Below are 16 crystals of space group P-6m2 that contain nitrogen. Their minimum optical phonon frequency, Young's modulus, mean nearest-neighbour distance and elastic constant C12 come from calculations with MACE-MPA-0, run in MACE 0.3.16.

\begin{tabular}{lrrrr}
\hline
crystal & min. optical phonon at Γ (cm⁻¹) & Young's modulus (GPa) & mean nearest-neighbour distance (Å) & C12 (GPa) \\
\hline
ZrCrN2 & 169.52 & 225.1 & 2.1372 & 70.96 \\
TaVN2 & 144.20 & 276.9 & 2.1416 & 178.57 \\
ZrTaN2 & 136.70 & 385.8 & 2.2321 & 194.29 \\
W2MoN3 & 111.94 & 543.9 & 2.1677 & 370.45 \\
Zr2HfNbN4 & 103.15 & 405.6 & 2.2547 & 162.02 \\
Cr3WN4 & 102.24 & 343.6 & 2.0586 & 190.64 \\
TaMo3N4 & 92.93 & 471.0 & 2.1797 & 257.42 \\
HfTi5N6 & 83.24 & 426.3 & 2.1322 & 152.64 \\
HfNb5N6 & 82.35 & 461.4 & 2.2227 & 191.95 \\
ScTaNO & 79.67 & 370.4 & 2.1896 & 156.15 \\
Ti4AlInN2 & 78.51 & 239.2 & 2.2936 & 76.75 \\
VMo2N3 & 74.87 & 442.0 & 2.1360 & 254.00 \\
W3Mo5N8 & 56.79 & 565.6 & 2.1593 & 331.98 \\
RuMoCN & 41.29 & 235.4 & 2.1676 & 199.08 \\
ScNbBr2N2 & 30.65 & 43.6 & 2.1983 & 47.44 \\
YAlN2 & -382.82 & 146.3 & 2.1574 & 127.45 \\
\hline
\end{tabular}

Of all the crystals here, W2MoN3 has the highest elastic constant C12, with 370.45 GPa. The lowest elastic constant C12 is found for ScNbBr2N2, with 47.44 GPa. For most crystals here, the Young's modulus and the elastic constant C12 change in the same direction. A higher Young's modulus usually comes with a higher elastic constant C12. The tendency does not hold everywhere. Take HfTi5N6 and RuMoCN. The Young's modulus of HfTi5N6 is 426.3 GPa and that of RuMoCN is 235.4 GPa, so HfTi5N6 has the higher Young's modulus. Even so, the elastic constant C12 of HfTi5N6 is lower than that of RuMoCN, 152.64 GPa compared with 199.08 GPa. Of the crystals in the table, 5 contain molybdenum. These have a mean elastic constant C12 of 282.59 GPa. The other crystals have a mean of 140.81 GPa.

Some frequencies in the table are negative. By convention, these are imaginary frequencies, and they show that the structure is not stable in the form given here.